The table below lists the mean nearest-neighbour distance, surface energy and band gap of 6 films that contain nitrogen, as calculated with PBE+D3(BJ) in SIESTA.

| crystal | crystal structure | film | mean nearest-neighbour distance (Å) | surface energy (J/m²) | band gap (eV) |
|---|---|---|---|---|---|
| Si3N4(0001) | P6_3/m | 7.3 Å | 1.692 | 3.177 | 1.8 |
| CaGeN2(110) | I-42d | 3.8 Å | 1.947 | 1.628 | 1.5 |
| MgSnN2(11-20) | R3m | 3.4 Å | 1.988 | 1.441 | 1.2 |
| Al2PN(11-20) | R3m | 8.6 Å | 1.996 | 0.843 | 0.7 |
| Sn3N4(0001) | P6_3/m | 8.6 Å | 2.059 | 1.658 | 0.0 |
| LuCuIN(11-20) | P3m1 | 5.6 Å | 2.130 | 1.057 | 0.9 |

The table showed a tendency for the band gap to be smaller in crystals where the mean nearest-neighbour distance was larger. Compared with Al2PN(11-20), LuCuIN(11-20) had a larger mean nearest-neighbour distance, 2.130 Å against 1.996 Å, and yet a larger band gap, 0.9 eV against 0.7 eV, contrary to the tendency.